Calculated Fermi velocity, elastic constant C33 and elastic constant C12 of crystals that contain aluminium

This table collects Fermi velocity, elastic constant C33 and elastic constant C12 for 10 crystals that contain aluminium, all obtained from PBEsol calculations in VASP.

| crystal | structure | mean Fermi velocity (×10⁵ m/s) | C33 (GPa) | C12 (GPa) |
|---|---|---|---|---|
| Al2TeC | P-4m2 | 4.36 | 143.8 | 60.1 |
| BaAlSi | P-6m2 | 4.14 | 74.9 | 35.5 |
| Al2NiRu | P4/mmm | 5.36 | 335.6 | 140.1 |
| ScAlAs2 | P4/mmm | 5.92 | 168.1 | 73.6 |
| ThAl2 | P6/mmm | 4.42 | 102.3 | 49.3 |
| AlGaAu | P4mm | 9.20 | 193.7 | 78.7 |
| TiAlCo2 | P4/mmm | 2.82 | 270.5 | 103.1 |
| Al2Re | CdI2 type | 8.01 | 419.7 | 127.0 |
| AlNi | P4/mmm | 7.45 | 232.3 | 150.1 |
| YAlAs2 | P4/mmm | 5.91 | 157.6 | 66.2 |

The extremes of elastic constant C33 are 419.7 GPa for Al2Re and 74.9 GPa for BaAlSi. The elastic constant C12 and the elastic constant C33 tend to rise together. Where the elastic constant C12 is higher, the elastic constant C33 is mostly higher. One exception is AlNi against Al2Re: AlNi has the higher elastic constant C12 (150.1 GPa against 127.0 GPa), yet its elastic constant C33 is lower (232.3 GPa against 419.7 GPa).